## Defect formation energy and density of states near the Fermi level for a set of point defects in crystals that contain silicon

Here we compare 11 point defects in crystals that contain silicon. For each one the table gives the defect formation energy and density of states near the Fermi level. The values come from r2SCAN calculations in GPAW.

```
crystal,crystal structure,defect,defect formation energy (eV),DOS within 0.4 eV of the Fermi level (states/eV per atom)
Si3C,P3m1,"Si vacancy (next to 1 C), cell of 35 atoms",-0.8,0.11
HfTiTa2Si8,Pm,"Si vacancy (site 5 of 8), cell of 23 atoms",-0.5,0.28
ZrWSi,P-62m,"Zr-on-W antisite, cell of 27 atoms",-0.3,0.73
ZrHfTa2Si4,Pmm2,"Hf-on-Ta antisite (site 1 of 2), cell of 32 atoms",-0.2,0.44
TiTaSi4,P2_1/m,"Si vacancy (site 4 of 4), cell of 23 atoms",0.3,0.30
BaSi2,CdI2 type,"Au interstitial, cell of 28 atoms",1.5,0.26
W3MoSi8,Cmmm,"O interstitial, cell of 25 atoms",1.7,0.14
CaSi2,R-3m,"C interstitial, cell of 25 atoms",2.4,0.15
TiSi,Cmmm,"Si-on-Ti antisite, cell of 32 atoms",2.6,0.55
MgIr2Si,Heusler,"Si-on-Ir antisite, cell of 32 atoms",2.9,0.26
TiSiGe,Fdd2,"Ti vacancy, cell of 35 atoms",3.7,0.40
```

Compare the density of states near the Fermi level with the defect formation energy. No clear trend links them in this set. Here the defects are neutral. We give their energies for atoms exchanged with the pure elements.